# Fermi velocity and density of states near the Fermi level of crystals of three elements

The table lists Fermi velocity and density of states near the Fermi level for 6 crystals of three elements, calculated with LDA in GPAW. All structures were relaxed with r2SCAN+D3(BJ) before these calculations. Atomic masses were taken from the formulas. They are not calculation output.

| crystal | structure | mean Fermi velocity (×10⁵ m/s) | mean atomic mass (u) | DOS within 0.2 eV of the Fermi level (states/eV per atom) |
|---|---|---|---|---|
| In2BiAs | P4mm | 5.40 | 128 | 0.3 |
| ReTeS | R3m | 3.05 | 115 | 0.8 |
| TaTeS | R3m | 2.09 | 114 | 1.0 |
| ReSeS | R3m | 2.29 | 99 | 1.0 |
| CuSnO2 | P4mm | 3.01 | 54 | 0.5 |
| ZnSiN2 | P-6m2 | 5.20 | 30 | 0.3 |

Crystals with a higher density of states near the Fermi level mostly have a lower Fermi velocity. An exception: ReTeS has a higher density of states near the Fermi level than CuSnO2 (0.8 states/eV per atom, 0.5 states/eV per atom), while its Fermi velocity of 3.05 ×10⁵ m/s is higher than the 3.01 ×10⁵ m/s of CuSnO2. For the 3 crystals that contain sulfur, the mean density of states near the Fermi level comes to 0.9 states/eV per atom. The other crystals give 0.4 states/eV per atom.